Calculated formation energy and volume per atom for crystals that contain nitrogen

Using UPET with PET-OMAD-S, the formation energy and volume per atom of 9 crystals that contain nitrogen were calculated, and they are listed in the following table.

```
crystal	structure	formation energy (eV/atom)	volume per atom (Å³)
GaIn3N4	P6_3mc	-0.1466	14.40
ZrSi2N4	Cc	-1.2412	10.72
TaV2RuCN3	P3m1	-0.6376	9.37
Ta3CN2	Imm2	-0.9830	11.47
Mo2AlN	P6_3/mmc	-0.3347	12.55
Al2Ga3Sb4N	Imm2	-0.0252	23.97
NaN3	R-3m	-0.1982	14.65
Al4AsN3	P3m1	-0.9747	12.99
Zr2Hf2Ti3N7	R3m	-1.9267	10.61
```

As a tendency, the formation energy increases with the volume per atom, so crystals with a larger volume per atom mostly show a higher formation energy. An exception is ZrSi2N4, whose volume per atom of 10.72 Å³ is larger than that of TaV2RuCN3 (9.37 Å³), while its formation energy, -1.2412 eV/atom, is lower than that of TaV2RuCN3, -0.6376 eV/atom. The formation energy of Al2Ga3Sb4N, -0.0252 eV/atom, is the highest value in the table, and that of Zr2Hf2Ti3N7, -1.9267 eV/atom, is the lowest.